## Density and volume per atom of crystals of two elements

We calculated the density and volume per atom of 18 crystals of two elements with PBE, using VASP. The table collects the results. The mean atomic mass is not a calculated result. It follows from the formula.

| crystal | structure | density (g/cm³) | mean atomic mass (u) | volume per atom (Å³) |
|---|---|---|---|---|
| Hf3C2 | C2/m | 12.4 | 112 | 14.96 |
| NbSn2 | fluorite | 7.1 | 110 | 25.65 |
| PtGe3 | R-3m | 9.4 | 103 | 18.30 |
| Cd2Se3 | P-6m2 | 5.1 | 92 | 29.96 |
| TlSi2 | cubic Laves | 7.1 | 87 | 20.37 |
| CdBr6 | Im-3m | 3.7 | 85 | 37.97 |
| Rb3Zn2 | Pm-3m | 1.9 | 77 | 66.50 |
| Ga2As5 | R-3m | 5.9 | 73 | 20.67 |
| Ga2Si | Pn-3m | 3.5 | 56 | 26.43 |
| Na2Ru | P4/nmm | 3.8 | 49 | 21.61 |
| V3Si | Pm-3n | 5.8 | 45 | 12.99 |
| GeN | zinc blende | 5.2 | 43 | 13.89 |
| Be4Te | P6/mmm | 3.4 | 33 | 16.00 |
| ScAl3 | P6/mmm | 2.6 | 31 | 20.02 |
| Si5N | P-62m | 3.1 | 26 | 13.65 |
| MoH3 | P-6m2 | 5.9 | 25 | 6.91 |
| B3P2 | Pn-3m | 3.0 | 19 | 10.56 |
| AlH4 | P6/mmm | 1.2 | 6 | 8.72 |

- Crystals with a higher density mostly have a higher mean atomic mass too.
- MoH3 and Rb3Zn2 go against this. MoH3 has the higher density, 5.9 g/cm³ to 1.9 g/cm³, while its mean atomic mass of 25 u is lower than the 77 u of Rb3Zn2.
- Compared with MoH3, Rb3Zn2 has heavier atoms and still the lower density. That follows from the room its atoms take up, 66.50 Å³ against 6.91 Å³, since density is mean atomic mass divided by volume per atom.
- Same density within a small margin, 5.1 g/cm³ for Cd2Se3 and 5.2 g/cm³ for GeN, but a clear gap in mean atomic mass: 92 u and 43 u.